The table lists maximum atomic spin moments for 14 crystals that contain iron, calculated with SCAN in VASP 6.6.1. The crystal structures had been relaxed with PBEsol before these calculations. The mean atomic mass is not a calculated result. It follows from the formula.

```
crystal      structure  max. spin moment of an atom (μB)  mean atomic mass (u)
K2FeAgF6         Fm-3m                               4.2                  35.6
KBaFe4As4         C2/m                               2.2                  69.9
Fe2CoNiB2           Cm                               2.6                  41.8
Fe2AsCl            R3m                               3.1                  55.5
SrFe2S2O          Pmmn                               3.5                  46.6
Fe2Ni5Pd4Pt         Pm                               3.3                  85.5
Fe2CoNi         P4/mmm                               3.0                  57.3
SrCaTaFeO6       F-43m                               4.2                  46.0
Fe3NiB2           Fmm2                               2.5                  41.3
Ba2MnFeO6       P4/mmm                               3.3                  48.1
KFeSe2            C2/c                               3.2                  63.2
Zr2FePbO6       P4/mmm                               3.7                  54.1
FeNiB             Fmmm                               2.3                  41.8
FeCo4             C2/m                               2.8                  58.3
```

Mean maximum atomic spin moment: 2.5 μB for the 3 crystals that contain boron, 3.3 μB for the rest. In this set, the maximum atomic spin moment does not follow the mean atomic mass in any clear way.